Elastic constant C13 and mean nearest-neighbour distance of crystals of space group R-3m

The table below lists the elastic constant C13 and mean nearest-neighbour distance of 8 crystals of space group R-3m, as calculated with PET-OMat-S in UPET.

| crystal | C13 (GPa) | mean nearest-neighbour distance (Å) |
|---|---|---|
| MgSnN2 | 43.2 | 2.25 |
| Zr5C2N3 | 141.3 | 2.31 |
| FeNi2Bi3S8 | 38.9 | 2.37 |
| CrFe3 | 4.4 | 2.47 |
| NbVSi2 | 127.6 | 2.48 |
| Co3Pd | 96.0 | 2.50 |
| MnNi2Pt | 96.2 | 2.52 |
| In2Co3 | 50.6 | 2.54 |

The elastic constant C13 does not appear to follow the mean nearest-neighbour distance in any systematic way for the crystals listed here. The mean nearest-neighbour distance hardly distinguishes CrFe3 (2.47 Å) from NbVSi2 (2.48 Å), whereas the elastic constant C13 does, being 4.4 GPa for the former and 127.6 GPa for the latter. At the upper end of the mean nearest-neighbour distance values stands In2Co3, with 2.54 Å. At the lower end stands MgSnN2, with 2.25 Å.